This table lists the longitudinal speed of sound, Young's modulus, density and basal-plane lattice thermal conductivity at 300 K of 7 crystals that contain aluminium, calculated with PET-MAD-S 1.6 in UPET.

| crystal | longitudinal speed of sound (km/s) | Young's modulus (GPa) | density (g/cm³) | basal-plane lattice thermal conductivity at 300 K (W/(m K)) |
|---|---|---|---|---|
| Al3Ga2As3P2 (R3m) | 5.775 | 107 | 3.853 | 42 |
| Al2GaAs3 (I-4m2) | 5.335 | 100 | 4.212 | 45 |
| AlIn4As2P3 (R3m) | 4.702 | 78 | 4.717 | 22 |
| Al3Ga3Sb5As (P3m1) | 4.446 | 78 | 4.797 | 29 |
| Al2GaInSb4 (P3m1) | 4.109 | 66 | 4.908 | 18 |
| Al2GaIn2N5 (R3m) | 7.137 | 216 | 5.569 | 79 |
| AlInBi2 (R3m) | 3.230 | 54 | 6.602 | 11 |

Al2GaIn2N5 comes out on top for longitudinal speed of sound with 7.137 km/s, while AlInBi2 sits at the bottom with 3.230 km/s. The longitudinal speed of sound and the Young's modulus mostly move together, so a higher longitudinal speed of sound usually means a higher Young's modulus.